### Computed density of states near the Fermi level and maximum atomic spin moment for a set of point defects in crystals that contain iridium

The following table reports calculated density of states near the Fermi level and maximum atomic spin moment for 9 point defects in crystals that contain iridium, obtained with r2SCAN in the unnamed code. The geometries underlying these results were relaxed with PBE in a preceding step.

\begin{tabular}{lrrrr}
\hline
crystal & crystal structure & defect & DOS within 0.4 eV of the Fermi level (states/eV per atom) & max. spin moment of an atom (μB) \\
\hline
Pt3IrSi4 & Pm & Mn-doped, cell of 32 atoms & 0.225 & 1.7 \\
NiPd2IrGe2 & P2\_1/m & Ni-on-Ge antisite (next to 3 Ir, 1 Ni and 5 Pd), cell of 24 atoms & 0.497 & 1.0 \\
CoIrRu2 & P3m1 & 16.7\% Au & 0.987 & 2.1 \\
Ti2CoIr & P4/mmm & Co vacancy, cell of 31 atoms & 0.578 & 1.7 \\
Al6CoIr5 & Cmmm & Al-on-Ir antisite (site 3 of 3), cell of 36 atoms & 0.230 & 1.2 \\
Al2CuIr & Cmme & Fe-doped, cell of 32 atoms & 0.124 & 3.1 \\
FeCuIr4Se8 & F-43m & Fe-on-Ir antisite, cell of 28 atoms & 0.419 & 3.4 \\
VIr2RuO8 & Cmm2 & O vacancy (site 3 of 4), cell of 23 atoms & 0.443 & 0.9 \\
IrMo3O8 & R-3 & Mo vacancy, cell of 23 atoms & 0.290 & 0.9 \\
\hline
\end{tabular}

The density of states near the Fermi level does not follow the maximum atomic spin moment in any clear way across the table.